# Mean nearest-neighbour distance and surface energy across films with (001) faces that contain copper

This page collects the calculated mean nearest-neighbour distance and surface energy of 12 films with (001) faces that contain copper, obtained with MACE-MPA-0 in MACE 0.3.16.

| crystal | crystal structure | film | mean nearest-neighbour distance (Å) | surface energy (J/m²) |
|---|---|---|---|---|
| Ni2Cu3(001) | C2/m | 8.0 Å | 2.4213 | 2.19 |
| Co2Cu(001) | P2/m | 18.2 Å | 2.4509 | 1.55 |
| MgAl2Cu(001) | Cmcm | 14.2 Å | 2.5317 | 1.17 |
| Al3Ni2Cu2(001) | C2/m | 5.9 Å | 2.3817 | 1.69 |
| Co2NiCu2(001) | Immm | 6.2 Å | 2.4629 | 2.77 |
| NiCu4(001) | C2/m | 10.9 Å | 2.4982 | 1.51 |
| Co3Cu2(001) | Immm | 6.3 Å | 2.4898 | 1.57 |
| Al2Cu3(001) | C2/m | 12.9 Å | 2.5242 | 1.40 |
| Cu2Pt(001) | Immm | 11.9 Å | 2.5865 | 1.35 |
| MgCu4P2(001) | P4_2/mnm | 7.4 Å | 2.3369 | 0.79 |
| CuP2(001) | P2_1/c | 3.4 Å | 2.1876 | 0.72 |
| Cu2Sb(001) | P4/nmm | 12.3 Å | 2.6213 | 0.35 |

Of all entries, Cu2Sb(001) has the largest mean nearest-neighbour distance (2.6213 Å) and CuP2(001) the smallest mean nearest-neighbour distance (2.1876 Å). There is no clear link between surface energy and mean nearest-neighbour distance here.